# Table of mean nearest-neighbour distance and formation energy for crystals that contain iridium

Calculations with r2SCAN in the unnamed plane-wave code gave mean nearest-neighbour distance and formation energy for 9 crystals that contain iridium, as tabulated below. The mean atomic mass is not a calculated result. It follows from the formula.

| crystal | mean atomic mass (u) | mean nearest-neighbour distance (Å) | formation energy (eV/atom) |
|---|---|---|---|
| GaIrO4 (I4_1md) | 54.32 | 1.93 | −1.3487 |
| NiIr2RuSi8 (Cmmm) | 64.07 | 2.38 | −0.4238 |
| IrO2 (Pa-3) | 74.74 | 2.00 | −0.8611 |
| ZrHf4Ti2IrSi8 (Pm) | 82.36 | 2.53 | −0.7383 |
| CoIrGe2 (P2_1) | 99.10 | 2.34 | −0.0793 |
| ZrIr6Si3Ge3 (P-6m2) | 118.98 | 2.49 | −0.3560 |
| TaIr2Mo5 (P-4m2) | 130.64 | 2.56 | −0.1818 |
| IrRu (C2/m) | 146.64 | 2.66 | −0.0375 |
| Hf2Pt3Ir3B2 (P4mm) | 154.05 | 2.22 | −0.6632 |

IrRu has the highest formation energy, −0.0375 eV/atom, and GaIrO4 the lowest, −1.3487 eV/atom. The table shows a tendency for formation energy to be higher where mean nearest-neighbour distance is larger. Compare ZrHf4Ti2IrSi8 and CoIrGe2: ZrHf4Ti2IrSi8 has the larger mean nearest-neighbour distance (2.53 Å, 2.34 Å), yet its formation energy of −0.7383 eV/atom is lower than that of CoIrGe2, −0.0793 eV/atom.